I used GPAW 26.7.0 with LDA to calculate the density and mean nearest-neighbour distance of 9 crystals of space group Amm2. The table collects the results. The column with the mean atomic mass is taken from the formula, not from the calculations. I cannot tell from these calculations whether every crystal listed here can be made. Some are known only on paper.

```json
[
  {"crystal": "Ir2Ru", "mean atomic mass (u)": 161.8, "density (g/cm³)": 19.9, "mean nearest-neighbour distance (Å)": 2.65},
  {"crystal": "In4As3P", "mean atomic mass (u)": 89.4, "density (g/cm³)": 5.6, "mean nearest-neighbour distance (Å)": 2.56},
  {"crystal": "Al2In2SbAs3", "mean atomic mass (u)": 78.8, "density (g/cm³)": 5.0, "mean nearest-neighbour distance (Å)": 2.52},
  {"crystal": "Ga4Sb3P", "mean atomic mass (u)": 84.4, "density (g/cm³)": 5.5, "mean nearest-neighbour distance (Å)": 2.49},
  {"crystal": "Pd5PtGe3", "mean atomic mass (u)": 105.0, "density (g/cm³)": 12.1, "mean nearest-neighbour distance (Å)": 2.49},
  {"crystal": "Al2Ga2AsP3", "mean atomic mass (u)": 45.2, "density (g/cm³)": 3.6, "mean nearest-neighbour distance (Å)": 2.36},
  {"crystal": "BaSrHf2O6", "mean atomic mass (u)": 67.8, "density (g/cm³)": 8.2, "mean nearest-neighbour distance (Å)": 2.21},
  {"crystal": "Ba2TiPbO6", "mean atomic mass (u)": 62.6, "density (g/cm³)": 7.5, "mean nearest-neighbour distance (Å)": 2.11},
  {"crystal": "SnPbO3", "mean atomic mass (u)": 74.8, "density (g/cm³)": 9.4, "mean nearest-neighbour distance (Å)": 2.08}
]
```

I find that a larger mean nearest-neighbour distance usually goes with a higher mean atomic mass here. I note Al2Ga2AsP3 and SnPbO3 as one departure from the rule. The mean nearest-neighbour distance of Al2Ga2AsP3 (2.36 Å) is larger than that of SnPbO3 (2.08 Å), and still its mean atomic mass, 45.2 u, is lower than 74.8 u. The mean nearest-neighbour distance ranges from 2.08 Å for SnPbO3 to 2.65 Å for Ir2Ru.